Memo on formation energy, volume per atom and net spin moment per atom outside the frozen 4f shells of crystals of four elements

I ran PBE calculations in VASP 6.6.1 for 9 crystals of four elements and collected their formation energy, volume per atom and net spin moment per atom outside the frozen 4f shells in the table below.

```
crystal       structure  formation energy (eV/atom)  volume per atom (Å³)  net moment per atom, without frozen 4f (μB)
Dy3Mg2CrS8         R-3m                      −1.881                  23.4                                        0.000
K3HoV2Se8          P2_1                      −1.365                  30.5                                        0.000
Dy2Ni2SiGe2        Cmcm                      −0.769                  17.2                                        0.000
DyY3Fe4Si4         P4mm                      −0.645                  17.7                                        0.003
Tm2Mn9Co3As7         Pm                      −0.399                  14.4                                        0.636
Nd2Ga3Fe14C2       C2/m                      −0.105                  13.1                                        1.242
DyAl2Fe8Cu     I4_1/amd                      −0.094                  13.5                                        1.371
Ho2NiB6P4          Pbam                      −0.062                  14.2                                        0.000
SmMg3MnCu          Cmmm                       0.035                  21.2                                        0.000
```

Of all entries, K3HoV2Se8 shows the largest volume per atom (30.5 Å³), while Nd2Ga3Fe14C2 shows the smallest volume per atom (13.1 Å³). Volume per atom and net spin moment per atom outside the frozen 4f shells broadly move in opposite directions. Most crystals with a larger volume per atom have a smaller net spin moment per atom outside the frozen 4f shells. An example against the trend: DyY3Fe4Si4 has a larger volume per atom than Ho2NiB6P4, 17.7 Å³ compared with 14.2 Å³, and still a larger net spin moment per atom outside the frozen 4f shells, 0.003 μB compared with 0.000 μB. The volume per atom of Tm2Mn9Co3As7, 14.4 Å³, is close to that of Ho2NiB6P4, 14.2 Å³. Their net spin moments per atom outside the frozen 4f shells are not close: 0.636 μB for Tm2Mn9Co3As7 and 0.000 μB for Ho2NiB6P4.